The 12 tellurium-doped crystals in the table below are compared by their distance to the site's neighbours, gap between filled and empty levels and change in volume per atom. Every entry is a calculated value, obtained with r2SCAN+D3(BJ) as implemented in the unnamed plane-wave code.

```
crystal    crystal structure                      defect  mean distance to neighbours (Å)  gap between filled and empty levels (eV)  change in volume (%)
GaS                     R-3m  Te-doped, cell of 52 atoms                            2.597                                      1.99                  1.97
Ga8Se5S3                P3m1  Te-doped, cell of 48 atoms                            2.628                                      1.43                  1.79
GaSe                P6_3/mmc  Te-doped, cell of 32 atoms                            2.609                                      1.41                  1.67
SiS2               CdI2 type  Te-doped, cell of 72 atoms                            2.599                                      1.31                  1.60
SnS2                  P6_3mc  Te-doped, cell of 54 atoms                            2.656                                      1.13                  0.47
InSe                P6_3/mmc  Te-doped, cell of 32 atoms                            2.801                                      0.90                  1.55
SnSeS                   P2/m  Te-doped, cell of 24 atoms                            2.866                                      0.86                  2.00
HfSnSe2S2               P3m1  Te-doped, cell of 24 atoms                            2.849                                      0.63                  2.00
Sb2AsS2                 C2/m  Te-doped, cell of 30 atoms                            2.770                                      0.26                  2.49
WS2                 P6_3/mmc  Te-doped, cell of 24 atoms                            2.543                                      0.11                  3.56
In5Sb2P3                Imm2  Te-doped, cell of 30 atoms                            2.903                                      0.00                  3.52
GaAs             zinc blende  Te-doped, cell of 54 atoms                            2.756                                      0.00                  2.21
```

- Te-doped GaS and Te-doped SnSeS have nearly the same change in volume per atom, 1.97 % and 2.00 %, but clearly different gaps between filled and empty levels: 1.99 eV and 0.86 eV.
- The table points to an inverse tendency: the gap between filled and empty levels mostly declines as the change in volume per atom grows.
- The trend fails for Te-doped GaS against Te-doped SnS2: Te-doped GaS leads in change in volume per atom (1.97 % against 0.47 %), but its gap between filled and empty levels is larger (1.99 eV against 1.13 eV).